Distance to the site's neighbours and change in volume per atom of point defects in crystals that contain sulfur from calculation

The following table gives calculated values of distance to the site's neighbours and change in volume per atom for 8 point defects in crystals that contain sulfur. The calculations were carried out in VASP 6.6.1 at the r2SCAN+D3(BJ) level.

| crystal | crystal structure | defect | mean distance to neighbours (Å) | change in volume (%) |
|---|---|---|---|---|
| Mo4Se3S5 | P3m1 | 5% As | 2.5285 | -0.19 |
| Sn2SeS3 | Cm | 16.7% As | 2.6889 | -2.53 |
| TaSnSe2S2 | Pm | Sb-doped, cell of 24 atoms | 2.9256 | 1.90 |
| SnTeS | P3m1 | 25% Ga | 2.8882 | -0.96 |
| Sn3Se4S2 | Cm | Sb-doped, cell of 27 atoms | 2.8975 | -0.66 |
| Mo4Te2Se3S3 | P3m1 | 8.33% Sb | 2.6382 | 2.72 |
| TaMo3S8 | P-6m2 | As-doped, cell of 36 atoms | 2.6055 | 0.43 |
| Ga3In5Se5S3 | Cm | 10% Cd | 2.5893 | -0.92 |

At the upper end of the change in volume per atom values stands Mo4Te2Se3S3 with 8.33% Sb with 2.72 %, and at the lower end stands Sn2SeS3 with 16.7% As with -2.53 %. Comparing the change in volume per atom with the distance to the site's neighbours, we find no consistent pattern in these data. For the 3 crystals that contain molybdenum, the mean change in volume per atom is 0.99 %, and for all other crystals in the table it is -0.63 %.